The mean nearest-neighbour distance and net spin moment per atom of films with (100) faces from calculation

This table covers 7 films with (100) faces. For each of them it gives the mean nearest-neighbour distance and net spin moment per atom. The values come from PBEsol calculations run in Quantum ESPRESSO 7.5.

| crystal | crystal structure | film | mean nearest-neighbour distance (Å) | net moment per atom (μB) |
|---|---|---|---|---|
| Mn2CrSe3(100) | Immm | 7.4 Å | 2.532 | 2.2 |
| Fe3CoRu(100) | – | 11 Å, Ru at the surface | 2.400 | 1.9 |
| NbVN2(100) | Imm2 | 5.7 Å | 2.007 | 0.2 |
| TaCrO4(100) | Cmmm | 9.7 Å | 1.909 | 0.5 |
| TiVO4(100) | Cmmm | 9.7 Å | 1.852 | 0.2 |
| VO2(100) | P4_2/mnm | 11.3 Å | 1.842 | 0.3 |
| VGeO4(100) | Cmmm | 6.3 Å | 1.809 | 0.2 |

Mn2CrSe3(100) has the largest mean nearest-neighbour distance of the table, 2.532 Å. VGeO4(100) has the smallest, 1.809 Å. The table shows a tendency. A larger mean nearest-neighbour distance usually comes with a larger net spin moment per atom. Compare NbVN2(100) with VO2(100). NbVN2(100) has the larger mean nearest-neighbour distance of the two, 2.007 Å against 1.842 Å. Its net spin moment per atom is still smaller, 0.2 μB against 0.3 μB. This pair is an exception.